**Mean nearest-neighbour distance and Fermi velocity of crystals that contain sulfur**

The table below gives the mean nearest-neighbour distance and Fermi velocity of 6 crystals that contain sulfur. All values were obtained from MS2 calculations carried out in VASP.

```
crystal,mean nearest-neighbour distance (Å),mean Fermi velocity (×10⁵ m/s)
Zr2SN (P4/mmm),2.457,8.0
NbS (NiAs type),2.531,5.4
LaS (rock salt),2.927,7.5
Hf2SN (P4/mmm),2.414,8.5
ThS (rock salt),2.837,6.4
Hf2SN (Pmm2),2.386,3.7
```

The mean nearest-neighbour distance gives no useful indication of the Fermi velocity for the crystals listed here. At 8.5 ×10⁵ m/s, the Fermi velocity of Hf2SN (P4/mmm) is the highest in the set. The lowest value, 3.7 ×10⁵ m/s, belongs to Hf2SN (Pmm2).